The following band gap, electron affinity and ionisation energy of 11 films with (100) faces were calculated with CP2K 2026.2 at the PBEsol level. The geometries were relaxed with r2SCAN prior to these calculations.

\begin{tabular}{lrrrrr}
\hline
crystal & crystal structure & film & band gap (eV) & electron affinity (eV) & ionisation energy (eV) \\
\hline
Sr2ZrTiO6(100) & I4/m & 11.2 Å & 2.9 & 3.33 & 6.3 \\
Al4GaSb5(100) & Imm2 & 8.7 Å & 0.7 & 4.17 & 4.9 \\
Al2InSb3(100) & I-4m2 & 8.9 Å & 0.7 & 4.06 & 4.7 \\
Ga2AsN(100) & Pmn2\_1 & 5.4 Å & 0.9 & 4.20 & 5.1 \\
BaClF(100) & P4/nmm & 6.5 Å & 4.6 & 1.14 & 5.8 \\
Zn3TeSeS(100) & Imm2 & 4.0 Å & 1.9 & 3.33 & 5.2 \\
Hf2N2O(100) & C2/m & 11.1 Å & 1.8 & 2.98 & 4.8 \\
KLaTiO4(100) & P4/nmm & 9.5 Å & 2.5 & 1.93 & 4.4 \\
Li2MgZrO4(100) & I-4m2 & 8.4 Å & 3.9 & 1.62 & 5.5 \\
Cs2PdI6(100) & I4/mmm & 4.6 Å & 0.9 & 4.71 & 5.6 \\
GeSnO4(100) & I-4m2 & 5.9 Å & 1.2 & 5.03 & 6.2 \\
\hline
\end{tabular}

Crystals with a larger electron affinity mostly have a smaller band gap, though not without exception. Compare GeSnO4(100) with Al2InSb3(100): the electron affinity is 5.03 eV against 4.06 eV, while the band gap is 1.2 eV against 0.7 eV, so the band gap of GeSnO4(100) is larger despite its larger electron affinity.